Crystals of space group Pm: formation energy and maximum atomic spin moment

For 12 crystals of space group Pm, the table gives the formation energy and maximum atomic spin moment that VASP 6.6.1 yields at the r2SCAN level. We derive the mean atomic mass from the formula, not from the calculations.

```
crystal       formation energy (eV/atom)  max. spin moment of an atom (μB)  mean atomic mass (u)
Al2Ni2CuAg5                         0.14                             0.506                 77.42
MnPb3Te2Se2                        -0.58                             4.440                136.21
MgCdCo2O4                          -1.56                             2.626                 39.82
FeHSeO                             -0.72                             3.835                 37.96
FeCoNi2                            -0.05                             3.000                 58.04
ZnGa2In2CuO8                       -1.73                             0.682                 44.71
HfTi2RuO8                          -2.90                             1.493                 41.94
Al8FeRuOs2                         -0.49                             1.622                 62.77
IrRu2MoO8                          -1.39                             0.994                 51.53
Co6Ni2Si3Ge                        -0.31                             1.196                 52.32
Co6Ni2SiGe3                        -0.16                             1.263                 59.75
Fe3Co2Ni6Pt                        -0.09                             3.106                 69.39
```

In this table, the mean atomic mass and the maximum atomic spin moment show no clear relation.

These results leave open whether all of the crystals can be made. Several exist only on paper.